On the mean nearest-neighbour distance, maximum zone-centre phonon frequency without LO shift and minimum optical phonon frequency of crystals that contain germanium

Calculated values of the mean nearest-neighbour distance, maximum zone-centre phonon frequency without LO shift and minimum optical phonon frequency are given below for 10 crystals that contain germanium. They were obtained with PET-OMat-S, using UPET.

```
crystal             structure  mean nearest-neighbour distance (Å)  max. phonon at Γ, no LO shift (cm⁻¹)  min. optical phonon at Γ (cm⁻¹)
WSi2GeO8                 Pmmm                               1.8490                                 909.5                             -203
HfGeO3       cubic perovskite                               2.2182                                 609.2                             -226
Ti2Ni2Si3Ge                Pm                               2.4091                                 378.3                              -39
Si5Ge6Sn                 Pmm2                               2.4400                                 393.1                               53
CoNiRuGe6                Imm2                               2.4729                                 227.5                               82
Ge13Sn3                  P3m1                               2.5357                                 262.5                               25
TiVGe                  P4/nmm                               2.5892                                 305.9                              118
Pt2SiGe                P4/mmm                               2.6613                                 296.3                              -41
GeSnSeS                   R3m                               2.7189                                 222.8                               63
Ge2PbTe3                 Immm                               3.0158                                 125.8                              -97
```

Among the crystals listed, WSi2GeO8 has the highest maximum zone-centre phonon frequency without LO shift, at 909.5 cm⁻¹, whereas the lowest maximum zone-centre phonon frequency without LO shift, 125.8 cm⁻¹, belongs to Ge2PbTe3. As a rule, though not without exceptions, the crystals with the larger mean nearest-neighbour distances are those with the lower maximum zone-centre phonon frequencies without LO shift. Comparison of TiVGe with CoNiRuGe6 shows a departure from this pattern. The mean nearest-neighbour distance of TiVGe is larger (2.5892 Å compared with 2.4729 Å), whereas its maximum zone-centre phonon frequency without LO shift is higher (305.9 cm⁻¹ compared with 227.5 cm⁻¹). A mean maximum zone-centre phonon frequency without LO shift of 494.3 cm⁻¹ is obtained for the 4 crystals that contain silicon, as compared with 292.3 cm⁻¹ for the others. Imaginary frequencies are given in the table with a negative sign. Their presence shows that the structure, as given, is not stable.